**Table of mean nearest-neighbour distance and density for crystals of three elements**

The table lists mean nearest-neighbour distance and density for 15 crystals of three elements, calculated with PBEsol in the unnamed plane-wave code.

| crystal | mean nearest-neighbour distance (Å) | density (g/cm³) |
|---|---|---|
| Ba3Sn2Te7 (I4/mmm) | 3.0139 | 5.9 |
| Li3LaBi2 (P-3m1) | 2.9099 | 6.7 |
| CuAuPd (P2/c) | 2.6287 | 14.0 |
| LiNi2Sn (Heusler) | 2.5623 | 7.8 |
| CePd2Si2 (I4/mmm) | 2.5465 | 8.0 |
| GaSbP2 (P3m1) | 2.4474 | 4.4 |
| NiPdGe (Pmn2_1) | 2.4188 | 10.0 |
| Th2CeO6 (Immm) | 2.3675 | 9.3 |
| OsAsS (P2_1/c) | 2.3418 | 10.2 |
| Ta2GaC (P6_3/mmc) | 2.3224 | 13.2 |
| CaHfN2 (R-3m) | 2.2839 | 8.0 |
| Y4SO5 (P2_12_12) | 2.2425 | 5.1 |
| AlBAs2 (P3m1) | 2.1790 | 4.3 |
| NiPdB (P4/mbm) | 2.1164 | 9.7 |
| WSiC2 (Cm) | 1.9165 | 8.5 |

Of all entries, CuAuPd has the highest density, 14.0 g/cm³, and AlBAs2 the lowest density, 4.3 g/cm³. Sorting by mean nearest-neighbour distance gives no clear trend in density.

For GaSbP2 and NiPdGe, mean nearest-neighbour distance nearly matches (2.4474 Å vs 2.4188 Å), but density does not (4.4 g/cm³ vs 10.0 g/cm³). The 4 crystals that contain palladium have a mean density of 10.4 g/cm³, the rest 7.6 g/cm³.